## The volume per atom and bulk modulus of crystals that contain vanadium

None of the numbers below were measured. The volume per atom and bulk modulus of these 11 crystals that contain vanadium were calculated with PET-OMat-S in UPET 0.3.1.

```json
[
  {"crystal": "V2AuRuO7 (C2)", "volume per atom (Å³)": 13.4, "bulk modulus (GPa)": 91.32},
  {"crystal": "Nb2VCN2 (Amm2)", "volume per atom (Å³)": 10.5, "bulk modulus (GPa)": 304.32},
  {"crystal": "Zr2V2SiGe (P4mm)", "volume per atom (Å³)": 16.7, "bulk modulus (GPa)": 147.16},
  {"crystal": "Nb2VSi5Ge (I4mm)", "volume per atom (Å³)": 14.5, "bulk modulus (GPa)": 151.91},
  {"crystal": "Nb5VN3 (Cm)", "volume per atom (Å³)": 13.3, "bulk modulus (GPa)": 236.78},
  {"crystal": "V3S2 (R32)", "volume per atom (Å³)": 14.4, "bulk modulus (GPa)": 136.28},
  {"crystal": "NbVAs4 (Cm)", "volume per atom (Å³)": 17.4, "bulk modulus (GPa)": 109.43},
  {"crystal": "VPdPt (Fmm2)", "volume per atom (Å³)": 14.6, "bulk modulus (GPa)": 205.58},
  {"crystal": "TaVN (P3m1)", "volume per atom (Å³)": 12.2, "bulk modulus (GPa)": 235.38},
  {"crystal": "V2CoNi2Si4 (P3m1)", "volume per atom (Å³)": 13.5, "bulk modulus (GPa)": 155.99},
  {"crystal": "V2InTlO6 (R3)", "volume per atom (Å³)": 25.4, "bulk modulus (GPa)": 8.84}
]
```

Nb2VCN2 has the highest bulk modulus in the table, at 304.32 GPa, and V2InTlO6 the lowest, at 8.84 GPa. The volume per atom generally moves against the bulk modulus. Crystals with a higher bulk modulus mostly show a smaller volume per atom, even if not all of them do.

Not every crystal fits. VPdPt has a bulk modulus of 205.58 GPa and V2AuRuO7 one of 91.32 GPa, so the bulk modulus of VPdPt is higher. Yet the volume per atom of VPdPt is larger: 14.6 Å³ against 13.4 Å³. The 3 crystals that contain nitrogen have a mean bulk modulus of 258.83 GPa, compared with 125.81 GPa for the rest.